Here are the effective electron mass, effective hole mass and band gap of 13 crystals that contain gallium, as obtained from WC calculations with SIESTA. Before these calculations, the structures had been relaxed with r2SCAN.

```
crystal	structure	electron mass (mₑ)	hole mass (mₑ)	band gap (eV)
KGaSiO4	P6_3	0.48	2.5	4.0
Al3Ga3AsP5	P3m1	0.30	0.3	1.2
Y2AlGa3N6	Cm	0.28	1.3	1.7
Al2Ga3InP6	Cm	0.21	0.3	1.3
Ga3AlN4	Cm	0.20	0.5	2.5
Al2Ga2InN5	R3m	0.19	0.6	1.1
YGa3N4	Cm	0.16	1.7	1.3
Al2GaIn2P5	R3m	0.13	0.3	1.1
Ga3InN4	Cm	0.12	0.3	1.0
Ga2HgSe4	I-4	0.11	0.3	1.0
Ga5As3P2	Imm2	0.06	0.1	1.0
Al2Ga3InAs6	Cm	0.05	0.1	0.5
AlGaInAs3	Imm2	0.04	0.1	0.5
```

- There is a tendency for the effective electron mass to be larger where the band gap is larger.
- An exception to this is Ga3AlN4 compared with Al3Ga3AsP5. Its band gap is larger (2.5 eV against 1.2 eV), and still its effective electron mass (0.20 mₑ) is smaller than that of Al3Ga3AsP5 (0.30 mₑ).
- KGaSiO4 has the largest effective electron mass in the table at 0.48 mₑ, and AlGaInAs3 the smallest effective electron mass at 0.04 mₑ.

Measured band gaps are usually larger than those calculated with WC. Calculations of this kind do not show whether all of these crystals can be made, and some of them exist only on paper.